**Crystals that contain manganese: volume per atom, formation energy and maximum atomic spin moment from calculation**

Using VASP at the PBE+U level, the volume per atom, formation energy and maximum atomic spin moment were worked out for 8 crystals that contain manganese, as the table shows. The mean atomic mass in the table was not a result of the calculations. It followed directly from the chemical formula.

| crystal | volume per atom (Å³) | formation energy (eV/atom) | max. spin moment of an atom (μB) | mean atomic mass (u) |
|---|---|---|---|---|
| MnCo7O12 (P-1) | 9.00 | −1.26 | 4.58 | 33.0 |
| Ti3MnO7 (P2_1/m) | 11.99 | −3.22 | 4.63 | 28.2 |
| V2MnCrO8 (C2/m) | 12.49 | −2.25 | 3.86 | 28.1 |
| Ca3MnO4F (Cc) | 13.08 | −3.00 | 3.74 | 28.7 |
| Li2Mn2Al2O7 (P-31c) | 13.59 | −2.22 | 3.93 | 22.3 |
| TiMn2Ag6F18 (P-3m1) | 15.30 | −2.21 | 3.28 | 42.5 |
| KMnCoF6 (Imma) | 15.88 | −2.73 | 3.88 | 29.7 |
| Cs2RbMn2F9 (P6_3/mmc) | 19.15 | −2.89 | 3.96 | 45.2 |

Knowing the maximum atomic spin moment of a crystal here said little about its formation energy. Although the maximum atomic spin moment of MnCo7O12 (4.58 μB) was close to that of Ti3MnO7 (4.63 μB), their formation energies differed markedly, at −1.26 eV/atom and −3.22 eV/atom.